Crystals of space group I-42d, calculated band gaps

For 11 crystals of space group I-42d, the table lists band gaps as calculated at the PW91 level in GPAW 26.7.0. Structural relaxation was done separately, with PBE, before these runs. The mean atomic mass is not a calculated result but follows directly from the formula.

```
crystal  band gap (eV)  mean atomic mass (u)
AlAgS2             1.8                 49.74
MgSiN2             3.5                 20.10
AlAgSe2            1.1                 73.20
LiBO2              7.4                 12.44
GaCuSe2            0.0                 72.80
InCuSe2            0.0                 84.08
AlAgTe2            1.0                 97.51
ZnSiP2             1.4                 38.85
AgGaS2             0.9                 60.43
AlCuSe2            0.8                 62.12
TlCuSe2            0.0                106.47
```

On the whole, the band gap falls as the mean atomic mass rises, though not for every pair. AlAgTe2 and GaCuSe2 go against this: AlAgTe2 has the higher mean atomic mass of the two (97.51 u against 72.80 u), yet its band gap is larger (1.0 eV against 0.0 eV). Among the 5 entries that contain selenium, the band gap averages 0.4 eV. The remaining crystals average 2.7 eV. Replacing one element by the next in its group lowers the band gap at every step (AlAgS2 1.8 eV, AlAgSe2 1.1 eV, AlAgTe2 1.0 eV).